The table lists maximum shift of a host atom, defect formation energy and maximum gap near the Fermi level for 6 point defects in crystals that contain cadmium, calculated with PBE in GPAW.

| crystal | crystal structure | defect | max. shift of a host atom (Å) | defect formation energy (eV) | max. gap near the Fermi level (eV) |
|---|---|---|---|---|---|
| CdBr2 | – | Cd vacancy, sheet, cell of 35 atoms | 0.13 | 1.8 | 3.21 |
| CdPbSeS | R3m | Se vacancy, cell of 27 atoms | 0.36 | 1.9 | 0.51 |
| Cd2HgS3 | P3m1 | Hg-on-Cd antisite (site 2 of 2), −1% biaxial strain in the (0001) plane, cell of 24 atoms | 0.03 | 1.0 | 0.32 |
| CdPtF6 | R-3 | Pt interstitial, cell of 33 atoms | 1.58 | 3.0 | 1.10 |
| MgCd3S4 | Amm2 | Mg interstitial, cell of 33 atoms | 1.38 | 1.5 | 1.06 |
| Cd2TeSe | P-4m2 | Te-on-Se antisite, cell of 32 atoms | 0.13 | 0.3 | 0.47 |

Maximum gap near the Fermi level is largest for the Cd vacancy in CdBr2 (3.21 eV) and smallest for the Hg-on-Cd antisite in Cd2HgS3 (0.32 eV). On the whole, defect formation energy follows maximum gap near the Fermi level: the larger the maximum gap near the Fermi level, the higher the defect formation energy, with exceptions. The Cd vacancy in CdBr2 and the Se vacancy in CdPbSeS go against this: the Cd vacancy in CdBr2 has the larger maximum gap near the Fermi level (3.21 eV against 0.51 eV) but the lower defect formation energy (1.8 eV against 1.9 eV).